### A table of crystals of space group I4/mmm that contain chlorine with their band gap, elastic constant C33, transverse speed of sound and refractive index

The table lists 6 crystals of space group I4/mmm that contain chlorine with their band gap, elastic constant C33, transverse speed of sound and refractive index, calculated with PBEsol in VASP.

\begin{tabular}{lrrrr}
\hline
crystal & band gap (eV) & C33 (GPa) & transverse speed of sound (km/s) & long-wavelength refractive index \\
\hline
Ag3BrCl2 & 0.4 & 81 & 1.2 & 2.408 \\
Cs2SnBr4Cl2 & 1.4 & 17 & 1.2 & 1.839 \\
K2CdCl4 & 3.2 & 43 & 1.8 & 1.681 \\
K2Na3Cl5 & 4.8 & 51 & 2.4 & 1.575 \\
Mg3H2Cl4 & 3.7 & 67 & 2.8 & 1.669 \\
Li3Cl2F & 6.0 & 35 & 3.1 & 1.654 \\
\hline
\end{tabular}

A higher transverse speed of sound tends to go with a larger band gap in this table. Mg3H2Cl4 and K2Na3Cl5 go against this tendency: Mg3H2Cl4 has the higher transverse speed of sound (2.8 km/s against 2.4 km/s), yet its band gap, 3.7 eV, is smaller than that of K2Na3Cl5, 4.8 eV.